Mean nearest-neighbour distance and density of crystals that contain indium

This table gives calculated mean nearest-neighbour distance and density of 19 crystals that contain indium. The calculations were done with MACE-MPA-0 in MACE. Unlike the other values, the mean atomic mass comes directly from the formula.

```
crystal      structure  mean nearest-neighbour distance (Å)  density (g/cm³)  mean atomic mass (u)
InPt5As         P4/mmm                               2.6309           16.506                 166.4
InCoNi        P6_3/mmc                               2.5342            9.132                  77.5
InAg             P-3m1                               2.9459            8.470                 111.3
ZnIn2           I4/mcm                               2.9045            7.098                  98.3
LiInPb2O6         Pmm2                               2.0877            6.752                  63.2
Al2Ga3In3N8         Pm                               1.9663            5.822                  45.0
MgIn2O4         spinel                               2.0929            5.727                  45.4
Ga2In2Sb3As         Pm                               2.6748            5.332                 101.2
InAgBr2          P-3m1                               3.0470            5.169                  95.6
AlIn3Sb2As2       Pmm2                               2.6524            5.103                  95.6
Sc6In2O          Fm-3m                               2.4398            4.653                  57.3
Ga2In2AsP3         R3m                               2.4707            4.556                  67.1
InSb2P3          P-6m2                               2.6720            4.524                  75.2
CaAlInO4           R3m                               2.0207            4.482                  35.1
Al3Ga2InAs6         P1                               2.4880            4.447                  65.4
Ga2InP3           P3m1                               2.4156            4.207                  57.9
AlGa2InAsP3         Cm                               2.4133            4.085                  56.1
Al2GaInS6           Cm                               2.3278            3.452                  43.1
InP3O9              Cc                               1.5713            3.211                  27.1
```

At 3.0470 Å, the mean nearest-neighbour distance of InAgBr2 is the largest in the table. At 1.5713 Å, that of InP3O9 is the smallest. A larger mean nearest-neighbour distance tends to come with a higher mean atomic mass. The trend does not always hold. InAgBr2 has a larger mean nearest-neighbour distance than InPt5As (3.0470 Å against 2.6309 Å), yet its mean atomic mass is lower: 95.6 u compared with 166.4 u.